For 9 point defects in crystals that contain titanium, the change in volume per atom and distance to the site's neighbours were computed at the PET-MAD-S 1.6 level with UPET. The values are given in the table.

| crystal | crystal structure | defect | change in volume (%) | mean distance to neighbours (Å) |
|---|---|---|---|---|
| TiAu | P4/nmm | Cu-doped, cell of 32 atoms | -0.9 | 2.9519 |
| HfTiSe4 | Pc | Sb-doped, cell of 24 atoms | 1.0 | 2.7737 |
| Ti2P | P-62m | Se-doped, cell of 27 atoms | 0.8 | 2.6694 |
| LiTiO2 | I4_1/amd | 12.5% Pb | 9.8 | 2.3508 |
| ZrTi3N4 | Cmmm | 12.5% O | 0.4 | 2.2638 |
| Ti3Nb2CN4 | Cm | 16.7% Ta | -0.1 | 2.1924 |
| TiMoN2 | P-3m1 | C-doped, cell of 36 atoms | 0.5 | 2.1428 |
| TiV7Al4C4 | Pm | 7.14% Nb | 1.5 | 2.1418 |
| HfTi2N3 | P-3m1 | C-doped, cell of 24 atoms | 0.8 | 2.1019 |

The largest distance to the site's neighbours in the table was found for Cu-doped TiAu, at 2.9519 Å, and the smallest for C-doped HfTi2N3, at 2.1019 Å. The change in volume per atom and the distance to the site's neighbours did not follow each other in any evident way. A mean distance to the site's neighbours of 2.1752 Å was found for the 4 crystals that contain nitrogen, and one of 2.5775 Å for the rest.